### Results for titanium vacancies in crystals that contain oxygen: outward shift of the neighbours, maximum shift of a host atom and density of states near the Fermi level

The table below lists the outward shift of the neighbours, maximum shift of a host atom and density of states near the Fermi level of 6 titanium vacancies in crystals that contain oxygen, which I calculated with PBE in VASP.

\begin{tabular}{lrrrrr}
\hline
crystal & crystal structure & defect & mean outward shift of neighbours (Å) & max. shift of a host atom (Å) & DOS within 0.4 eV of the Fermi level (states/eV per atom) \\
\hline
Ti2O & CdI2 type & Ti vacancy, cell of 26 atoms & 0.1 & 0.087 & 0.59 \\
TiIrO4 & I-4m2 & Ti vacancy, cell of 29 atoms & 0.2 & 0.401 & 0.58 \\
Ba2YTi3O8 & P4/mmm & Ti vacancy (5-fold site), cell of 27 atoms & 0.2 & 0.220 & 0.28 \\
NaTiO2 & R-3m & Ti vacancy, cell of 27 atoms & 0.2 & 0.216 & 0.27 \\
TiVO4 & Cmmm & Ti vacancy, +1\% biaxial strain in the (001) plane, cell of 23 atoms & 0.2 & 0.274 & 0.05 \\
Ba2TiNbO6 & P4/mmm & Ti vacancy, cell of 39 atoms & 0.2 & 0.302 & 0.00 \\
\hline
\end{tabular}

If I compare two crystals from the table, the one with the larger outward shift of the neighbours more often than not has the lower density of states near the Fermi level. I find the highest density of states near the Fermi level for the Ti vacancy in Ti2O, at 0.59 states/eV per atom, and the lowest for the Ti vacancy in Ba2TiNbO6, at 0.00 states/eV per atom.